Crystals that contain tantalum compared by elastic constant C11 and formation energy

Listed below are 14 crystals that contain tantalum with their elastic constant C11 and formation energy, each worked out in UPET 0.3.1 with PET-OMat-S.

| crystal | structure | C11 (GPa) | formation energy (eV/atom) |
|---|---|---|---|
| Ti4TaC5 | R-3m | 492.33 | -0.8542 |
| TaNbCN | P6_3mc | 503.38 | -0.8210 |
| TaCrN2 | P4/mmm | 404.41 | -0.7353 |
| TaNbSiC | R3m | 255.56 | -0.4090 |
| ScTaMnCo | P4mm | 286.91 | -0.2308 |
| Ta3NbCo8 | R3m | 373.63 | -0.2079 |
| TaNbAl10 | P312 | 190.74 | -0.1951 |
| TaNbCo4 | F-43m | 336.28 | -0.1894 |
| TaNbNi6 | P4/mmm | 266.90 | -0.1731 |
| TaVFe2 | P4/mmm | 361.45 | -0.1401 |
| Ti2TaSiC4 | P3m1 | 277.00 | -0.1114 |
| Ta2CuRu | P4mm | 259.79 | -0.1031 |
| Ta2CoCuSn2 | P3m1 | 220.18 | 0.0554 |
| Ta4GeC3 | P-43m | 226.26 | 0.1102 |

The elastic constant C11 and the formation energy mostly pull in opposite directions here: a higher elastic constant C11 usually comes with a lower formation energy. Not all crystals follow this pattern. The elastic constant C11 is higher for TaVFe2 (361.45 GPa) than for TaNbSiC (255.56 GPa), whereas the formation energy of TaVFe2 (-0.1401 eV/atom) is higher than that of TaNbSiC (-0.4090 eV/atom). No crystal here goes above the formation energy of Ta4GeC3, which is 0.1102 eV/atom, or below that of Ti4TaC5, which is -0.8542 eV/atom.